Crystals that contain copper: calculated maximum atomic spin moment and density of states near the Fermi level

For each of the 14 crystals that contain copper below, the maximum atomic spin moment and density of states near the Fermi level were calculated with PBEsol, using Quantum ESPRESSO 7.5.

\begin{tabular}{lrr}
\hline
crystal & max. spin moment of an atom (μB) & DOS within 0.2 eV of the Fermi level (states/eV per atom) \\
\hline
NiCuPt (half-Heusler) & 0.697 & 1.5 \\
CoNiCuPt (Pmmm) & 1.897 & 1.4 \\
CoNiCu (Imm2) & 1.729 & 1.1 \\
Co7Cu (P4/mmm) & 1.724 & 1.1 \\
Co2NiCu (Imm2) & 1.734 & 1.1 \\
Co2Cu3 (Immm) & 1.644 & 1.0 \\
Cu2Br3 (R-3c) & 0.128 & 1.0 \\
CoCu (NiAs type) & 1.617 & 1.0 \\
AlCu2Mo (F-43m) & 0.695 & 1.0 \\
Co3NiCu (R3m) & 1.705 & 0.9 \\
Mn3CuAs2 (P4mm) & 2.982 & 0.6 \\
ZnCuO2 (P-4m2) & 0.489 & 0.6 \\
ZnCuO2 (I4\_1/amd) & 0.279 & 0.6 \\
Cr2InCuSe6 (R3) & 2.423 & 0.4 \\
\hline
\end{tabular}

No clear trend links the maximum atomic spin moment to the density of states near the Fermi level among these crystals. The largest maximum atomic spin moment here belongs to Mn3CuAs2 (2.982 μB), and the smallest to Cu2Br3 (0.128 μB).